# Density, mean nearest-neighbour distance, minimum direct gap and formation energy in a set of crystals that contain phosphorus

Here we look at 10 crystals that contain phosphorus. Their density, mean nearest-neighbour distance, minimum direct gap and formation energy were calculated with HSE06 in the unnamed code and are given in the table.

```
crystal,density (g/cm³),mean nearest-neighbour distance (Å),minimum direct gap (eV),formation energy (eV/atom)
MgP2O6 (C2/m),2.9,1.57,7.4,-2.2585
Ca2PN3 (Cmce),3.4,1.90,3.9,-1.1746
Si3P4 (P6_3/m),2.3,2.23,0.6,0.0633
ZnP2 (Pna2_1),3.5,2.24,2.6,-0.3242
Ag3PSe4 (Pmn2_1),5.5,2.38,1.3,-0.2036
SiPbP2 (I-42d),5.5,2.42,0.8,-0.0258
Al5Sb3P2 (R3m),3.6,2.49,1.0,-0.3814
In4AsP3 (P3m1),4.9,2.57,1.1,-0.3317
Sr2ZnAsP (Cmc2_1),4.4,2.73,1.2,-1.0744
BaAgP (P6_3/mmc),5.8,2.88,1.1,-0.8463
```

Of the crystals in the table, Si3P4 has the highest formation energy, at 0.0633 eV/atom, and MgP2O6 has the lowest formation energy, at -2.2585 eV/atom. As a rule of thumb for this table, the minimum direct gap is smaller in crystals whose formation energy is higher.

ZnP2 and BaAgP go against this. Although ZnP2 has the higher formation energy of the two, -0.3242 eV/atom against -0.8463 eV/atom, its minimum direct gap is larger, 2.6 eV against 1.1 eV. Ag3PSe4 and Al5Sb3P2 are another exception: Ag3PSe4 has the higher formation energy (-0.2036 eV/atom against -0.3814 eV/atom), yet its minimum direct gap is larger, at 1.3 eV compared with 1.0 eV.